Table lists 9 crystals of space group P4/mmm with minimum optical phonon frequencies, calculated with MACE-MPA-0 in MACE. Note on mean atomic mass: derived from the formula only.

```
crystal    min. optical phonon at Γ (cm⁻¹)  mean atomic mass (u)
Gd2ScAlO6                           -198.2                  48.2
BaIn2SnO6                           -195.7                  58.2
KInSn2O6                            -146.8                  48.7
YbNb2O6                             -145.5                  50.5
CaMgV2P4                             -87.5                  36.3
NaSrGa6                              -62.2                  66.1
Cs2SnPbI6                            -33.2                 135.3
InAu                                  49.8                 155.9
AgRh3                                 84.2                 104.2
```

Range of minimum optical phonon frequency: from -198.2 cm⁻¹ for Gd2ScAlO6 to 84.2 cm⁻¹ for AgRh3. Crystals with a higher mean atomic mass mostly have a higher minimum optical phonon frequency as well. BaIn2SnO6 vs CaMgV2P4: the mean atomic mass of BaIn2SnO6 is higher (58.2 u vs 36.3 u), its minimum optical phonon frequency lower (-195.7 cm⁻¹ vs -87.5 cm⁻¹). Contrary to the trend. 4 crystals contain oxygen. Their mean minimum optical phonon frequency is -171.6 cm⁻¹, against -9.8 cm⁻¹ for the rest. In the table below, a negative phonon frequency stands for an imaginary one. Where such a value appears, the structure is not stable as given.